### Volume per atom and band gap computed for a set of crystals that contain germanium

The volume per atom and band gap given here for 13 crystals that contain germanium are results of revPBE+D3(BJ) calculations run in CP2K. The mean atomic mass is fixed by the formula of each crystal.

| crystal | volume per atom (Å³) | band gap (eV) | mean atomic mass (u) |
|---|---|---|---|
| MgGeO3 (R-3) | 9.97 | 3.70 | 29.0 |
| GeO2 (I4_1/amd) | 10.76 | 2.00 | 34.9 |
| GeC (zinc blende) | 11.84 | 1.82 | 42.3 |
| GeSn3O8 (C222) | 13.32 | 0.96 | 46.4 |
| In2Ge2O7 (C2/m) | 13.33 | 1.83 | 44.3 |
| Hg2GeSnO5 (P3m1) | 14.42 | 0.00 | 74.7 |
| GeSnS2O2 (Cmmm) | 15.51 | 0.00 | 47.9 |
| SiGe2C (P-4m2) | 16.18 | 0.00 | 46.3 |
| SiGeO4 (P6_3mc) | 19.11 | 4.05 | 27.5 |
| ZnGeP2 (I-42d) | 19.43 | 1.31 | 50.0 |
| Ge2SnPbAs2P2 (Cm) | 20.94 | 0.00 | 85.4 |
| MgGeP2 (I-42d) | 21.47 | 1.65 | 39.7 |
| MgGeAs2 (I-42d) | 24.16 | 0.82 | 61.7 |

Most crystals with a larger band gap show a lower mean atomic mass. The tendency does not hold for ZnGeP2 and SiGe2C. Although ZnGeP2 has a larger band gap, 1.31 eV against 0.00 eV, its mean atomic mass of 50.0 u is higher than the 46.3 u of SiGe2C. The 4 crystals that contain tin have a mean band gap of 0.24 eV. The others have a mean band gap of 1.91 eV.